Crystals of space group P-4m2 and their band gaps

For 8 crystals of space group P-4m2 I have computed the band gaps with PBEsol, using Quantum ESPRESSO. The results are collected in the table below. The geometries come from an earlier relaxation with PBE. The mean atomic mass is derived from the formula of each crystal and not from the calculations.

```
crystal    band gap (eV)  mean atomic mass (u)
GaAlN2              2.60                 31.18
GaAlP2              1.51                 39.66
Li2VSe2             0.00                 44.55
GaAlAs2             0.77                 61.64
Co3Ni3Ru2           0.00                 69.38
Mn3IrP              0.00                 77.60
GaAlSb2             0.29                 85.06
In2SbP              0.00                 95.59
```

A steady fall of the band gap appears in the series GaAlN2 2.60 eV, GaAlP2 1.51 eV, GaAlAs2 0.77 eV, GaAlSb2 0.29 eV, in which only one element changes, moving down a group. There is a tendency, though not a strict one, for the band gap to decrease as the mean atomic mass increases. Consider GaAlSb2 and Li2VSe2. The mean atomic mass is 85.06 u for GaAlSb2 and 44.55 u for Li2VSe2, so GaAlSb2 has the higher mean atomic mass. Its band gap, however, is larger: 0.29 eV, as against 0.00 eV. The 4 crystals that contain gallium have a mean band gap of 1.29 eV, the others one of 0.00 eV.